Collected below are 7 films that contain nitrogen and their minimum direct gap and ionisation energy, each value the result of an r2SCAN calculation in the unnamed plane-wave code. The structures themselves come from an earlier relaxation with PBEsol.

| crystal | crystal structure | film | minimum direct gap (eV) | ionisation energy (eV) |
|---|---|---|---|---|
| GaN(10-10) | wurtzite | 11.0 Å | 1.996 | 5.881 |
| YScInN3(11-20) | P3m1 | 8.3 Å | 1.087 | 3.623 |
| Sn3N4(0001) | P6_3/m | 6.9 Å | 0.380 | 5.391 |
| GaIn3N4(11-20) | R3m | 3.4 Å | 1.572 | 5.661 |
| In4As2PN(11-20) | R3m | 4.1 Å | 1.888 | 5.567 |
| AlGa3In2N6(10-10) | P31m | 9.9 Å | 1.589 | 5.571 |
| Ga2AsN(11-20) | R3m | 3.6 Å | 2.542 | 5.698 |

As a rule, minimum direct gap and ionisation energy rise together in this table. Not every pair fits. With a minimum direct gap of 1.888 eV, In4As2PN(11-20) is ahead of GaIn3N4(11-20) at 1.572 eV, but its ionisation energy of 5.567 eV is lower than the 5.661 eV of GaIn3N4(11-20).